A table of density and volume per atom for crystals that contain phosphorus

Here we look at 19 crystals that contain phosphorus. For each one, r2SCAN calculations in VASP 6.6.1 gave the density and volume per atom shown in the table.

```
crystal,density (g/cm³),volume per atom (Å³)
CoWP (Pnma),12.67,11.963
Pt2Sb2PCl (P2_1),9.32,20.793
Nb6As5P (C2),7.63,17.464
In3Sb2P (I4/mmm),6.61,25.907
Ca3Ag3BiP2 (P-6),5.97,22.090
In4Sb3P (P-43m),5.44,32.650
In4Sb3P (Amm2),5.43,32.729
Zn3P2 (P-3m1),5.17,16.569
Y2PN (P4/mmm),4.86,19.026
Ga5SbAsP3 (R3m),4.74,22.363
GaIn4P5 (I-4),4.63,24.514
AlIn2P2N (P3m1),4.51,20.420
AlGa3In2P6 (Cm),4.41,20.444
GaInAsP3 (P3m1),4.29,22.750
Al3InAs2P2 (Amm2),3.70,22.878
B4AsP3 (I-42m),3.62,12.117
YMg2PC (P4mm),3.28,18.302
Al3B3PN5 (Amm2),2.71,10.938
Al3BP4 (P-43m),2.47,18.088
```

Sorting by volume per atom does not sort the crystals by density in any clear way, so the two seem unrelated in this table. We get density from two numbers: the mean atomic mass in u and the volume per atom in Å³. Dividing the first by the second and multiplying by 1.6605 gives g/cm³.